Survey of carbon vacancies in crystals that contain carbon with respect to defect formation energy and outward shift of the neighbours

Calculations with SevenNet-l3i5 in SevenNet were carried out for 8 carbon vacancies in crystals that contain carbon. The table gives the resulting defect formation energy and outward shift of the neighbours.

| crystal | crystal structure | defect | defect formation energy (eV) | mean outward shift of neighbours (Å) |
|---|---|---|---|---|
| Si2C3 | R3m | C vacancy (site 3 of 6), cell of 39 atoms | 0.0 | 0.732 |
| B4C | R-3m | C vacancy (2-fold site), cell of 59 atoms | 0.9 | 0.270 |
| In4CN3 | Pm-3m | C vacancy, cell of 31 atoms | -3.2 | 0.127 |
| NbSi3C4 | P3m1 | C vacancy (site 2 of 4), cell of 31 atoms | 2.8 | 0.122 |
| WSiC2 | R3m | C vacancy (4-fold site), cell of 27 atoms | 0.7 | 0.094 |
| ZrTa2C3 | I4/mmm | C vacancy (next to 2 Ta and 4 Zr), cell of 29 atoms | 0.8 | 0.061 |
| GeSiC2 | R3m | C vacancy (next to 3 Ge and 1 Si), cell of 27 atoms | 1.2 | -0.068 |
| Si3Ge2C | P3m1 | C vacancy, cell of 23 atoms | -0.8 | -1.496 |

No crystal in the table exceeds the outward shift of the neighbours of the C vacancy in Si2C3, which is 0.732 Å, and none falls below that of the C vacancy in Si3Ge2C, which is -1.496 Å. The defect formation energy and the outward shift of the neighbours do not appear to be related in any systematic way here.